For 9 films with (11-20) faces I calculated the density of states near the Fermi level and work function with r2SCAN, using the unnamed plane-wave code. The results are in the table below. The crystal structures were relaxed with LDA before these calculations.

```
crystal          crystal structure                    film  DOS within 0.2 eV of the Fermi level (states/eV per atom)  work function (eV)
TaNbC2(11-20)                P-6m2                   9.2 Å                                                      0.303                4.03
HfTiTaN3(11-20)               P3m1                   9.2 Å                                                      0.464                3.39
WMoN2(11-20)                  P3m1                   7.0 Å                                                      0.517                4.45
CaMn2AsP(11-20)               P3m1                   3.7 Å                                                      0.563                3.51
NiCu3(11-20)                  R-3m                   7.4 Å                                                      0.641                4.36
FeCo2Pt3(11-20)                  –  8 Å, Fe at the surface                                                      0.804                4.75
Co2Pt3Ir(11-20)                  –  8 Å, Ir at the surface                                                      0.908                5.11
Co2NiPt3(11-20)                  –  8 Å, Ni at the surface                                                      0.912                4.76
CoPt(11-20)                   R-3m                   6.6 Å                                                      0.914                4.76
```

Of all entries, CoPt(11-20) has the highest density of states near the Fermi level, at 0.914 states/eV per atom, and TaNbC2(11-20) has the lowest, at 0.303 states/eV per atom. I see a general tendency for a higher density of states near the Fermi level to go with a larger work function.

CoPt(11-20) does not fit the trend. Compared with Co2Pt3Ir(11-20), its density of states near the Fermi level is higher (0.914 states/eV per atom against 0.908 states/eV per atom), while its work function is smaller (4.76 eV against 5.11 eV). Of the entries, 4 contain platinum. Their mean density of states near the Fermi level is 0.885 states/eV per atom, while the other crystals come to 0.498 states/eV per atom.